Computed maximum shift of a host atom and outward shift of the neighbours for a set of silicon vacancies

We calculated the maximum shift of a host atom and outward shift of the neighbours of 8 silicon vacancies at the MACE-MPA-0 level with MACE. The values are listed in the table below.

```
crystal	crystal structure	defect	max. shift of a host atom (Å)	mean outward shift of neighbours (Å)
Si3N4	Fd-3m	Si vacancy (6-fold site), cell of 27 atoms	0.17	0.15
CoSi2	fluorite	Si vacancy, cell of 47 atoms	0.02	0.02
TiNiSi4	R-3m	Si vacancy (10-fold site), cell of 23 atoms	0.15	-0.04
Ti3TaSi4	Pmmm	Si vacancy (site 1 of 2), cell of 31 atoms	0.27	-0.04
Mn2RuSi	F-43m	Si vacancy, cell of 31 atoms	0.07	-0.04
Si2Pb3C	I-4m2	Si vacancy, cell of 29 atoms	0.37	-0.21
Si3P4	I-43d	Si vacancy, cell of 27 atoms	1.16	-0.46
Si4Ge5Sn	Imm2	Si vacancy (site 1 of 2), cell of 29 atoms	2.11	-0.55
```

The maximum shift of a host atom ranges from 0.02 Å for the Si vacancy in CoSi2 to 2.11 Å for the Si vacancy in Si4Ge5Sn. The maximum shift of a host atom and the outward shift of the neighbours are inversely correlated in this set: a larger maximum shift of a host atom is mostly accompanied by a smaller outward shift of the neighbours. The Si vacancy in Si3N4 and the Si vacancy in Mn2RuSi depart from this trend: the Si vacancy in Si3N4 has the larger maximum shift of a host atom (0.17 Å against 0.07 Å), yet its outward shift of the neighbours is larger (0.15 Å against -0.04 Å).